Calculated values for point defects in crystals that contain tantalum, maximum atomic spin moment and gap between filled and empty levels

Using PBE in CP2K, we computed the maximum atomic spin moment and gap between filled and empty levels of 13 point defects in crystals that contain tantalum. The table summarizes what came out.

| crystal | crystal structure | defect | max. spin moment of an atom (μB) | gap between filled and empty levels (eV) |
|---|---|---|---|---|
| LaTi2TaO8 | I-4m2 | Ga-doped, cell of 36 atoms | 0.11 | 0.000 |
| YTaO4 | P2/c | Hf-doped, cell of 24 atoms | 0.25 | 0.000 |
| TaNbO5 | C2/m | Nb vacancy, cell of 27 atoms | 0.38 | 1.229 |
| TaInO4 | Cmmm | Si-doped, +2% biaxial strain in the (100) plane, cell of 24 atoms | 0.51 | 0.000 |
| Y2TaNbO8 | P2 | Ta interstitial, cell of 25 atoms | 0.60 | 0.041 |
| Ba2ScTaO6 | Amm2 | 16.7% P | 0.76 | 0.000 |
| LaTaO4 | Cmc2_1 | 6.25% N | 0.82 | 1.000 |
| Ta3SbO10 | Pm | 10% N | 0.99 | 0.958 |
| Ta3VO10 | Amm2 | O vacancy (site 5 of 6), cell of 27 atoms | 1.05 | 0.000 |
| LiTaO3 | R3c | Ta-on-Li antisite, cell of 40 atoms | 1.08 | 0.186 |
| LuTaO4 | P2/c | Ir-doped, cell of 24 atoms | 1.14 | 0.000 |
| TaNbV2O10 | Pm | O vacancy (site 8 of 8), cell of 27 atoms | 1.24 | 0.125 |
| NaLiTaNbO6 | R3 | Co-doped, cell of 40 atoms | 2.18 | 0.377 |

There is no clear connection here between maximum atomic spin moment and gap between filled and empty levels.